### Comparing maximum zone-centre phonon frequency without LO shift, minimum optical phonon frequency and formation energy across crystals of space group C2/m

Here we look at 7 crystals of space group C2/m. For each one the table gives maximum zone-centre phonon frequency without LO shift, minimum optical phonon frequency and formation energy, calculated with PBE using VASP 6.6.1.

```
crystal	max. phonon at Γ, no LO shift (cm⁻¹)	min. optical phonon at Γ (cm⁻¹)	formation energy (eV/atom)
LiAg3Br4	187	29.3	-0.6841
Mg5Zn2O7	578	126.6	-2.3236
Hf5NbC6	694	133.2	-0.9629
GaInSb2	130	19.5	0.0219
BaSrCuO3	483	71.2	-2.0054
Hf6C5	666	131.7	-0.9801
Na2LiCo3O6	579	122.1	-1.3710
```

Of all the crystals here, Hf5NbC6 has the highest minimum optical phonon frequency, with 133.2 cm⁻¹. The lowest minimum optical phonon frequency is found for GaInSb2, with 19.5 cm⁻¹. Sorting the rows by minimum optical phonon frequency reveals a pattern. Crystals whose minimum optical phonon frequency is higher tend to have a maximum zone-centre phonon frequency without LO shift that is higher, though not in every case. Mg5Zn2O7 and Na2LiCo3O6 go against this tendency. Mg5Zn2O7 has the higher minimum optical phonon frequency of the two (126.6 cm⁻¹ and 122.1 cm⁻¹), but its maximum zone-centre phonon frequency without LO shift of 578 cm⁻¹ is lower than that of Na2LiCo3O6, which is 579 cm⁻¹.